The data set covers 11 crystals of three elements. For each of them the longitudinal speed of sound, Young's modulus and volume per atom were calculated in the unnamed code with PBE, and the results are listed in the table.

```json
[
  {"crystal": "Ti6AlN7", "structure": "C2/m", "longitudinal speed of sound (km/s)": 9.99, "Young's modulus (GPa)": 450, "volume per atom (Å³)": 9.448},
  {"crystal": "Be3CoO4", "structure": "I-42m", "longitudinal speed of sound (km/s)": 9.14, "Young's modulus (GPa)": 255, "volume per atom (Å³)": 8.117},
  {"crystal": "Sc3InN4", "structure": "Cmmm", "longitudinal speed of sound (km/s)": 8.18, "Young's modulus (GPa)": 310, "volume per atom (Å³)": 11.875},
  {"crystal": "BPO4", "structure": "I-4", "longitudinal speed of sound (km/s)": 7.24, "Young's modulus (GPa)": 135, "volume per atom (Å³)": 10.998},
  {"crystal": "ScInN2", "structure": "Imma", "longitudinal speed of sound (km/s)": 7.09, "Young's modulus (GPa)": 265, "volume per atom (Å³)": 12.280},
  {"crystal": "Mg2SnO4", "structure": "spinel", "longitudinal speed of sound (km/s)": 6.97, "Young's modulus (GPa)": 173, "volume per atom (Å³)": 11.646},
  {"crystal": "Li2TiAl", "structure": "Heusler", "longitudinal speed of sound (km/s)": 6.95, "Young's modulus (GPa)": 109, "volume per atom (Å³)": 14.872},
  {"crystal": "GaInO3", "structure": "R3m", "longitudinal speed of sound (km/s)": 6.38, "Young's modulus (GPa)": 186, "volume per atom (Å³)": 11.978},
  {"crystal": "ScAuSn", "structure": "half-Heusler", "longitudinal speed of sound (km/s)": 4.13, "Young's modulus (GPa)": 113, "volume per atom (Å³)": 23.021},
  {"crystal": "Zn3Te2Se", "structure": "P3m1", "longitudinal speed of sound (km/s)": 3.82, "Young's modulus (GPa)": 60, "volume per atom (Å³)": 27.498},
  {"crystal": "SrPbCl4", "structure": "R-3m", "longitudinal speed of sound (km/s)": 3.53, "Young's modulus (GPa)": 33, "volume per atom (Å³)": 29.220}
]
```

Looking at the longitudinal speed of sound and the volume per atom side by side, one tends to fall as the other rises: a higher longitudinal speed of sound mostly comes with a smaller volume per atom. An example that runs the other way is Ti6AlN7, whose longitudinal speed of sound of 9.99 km/s is higher than the 9.14 km/s of Be3CoO4, while its volume per atom, 9.448 Å³, is larger than the 8.117 Å³ found for Be3CoO4.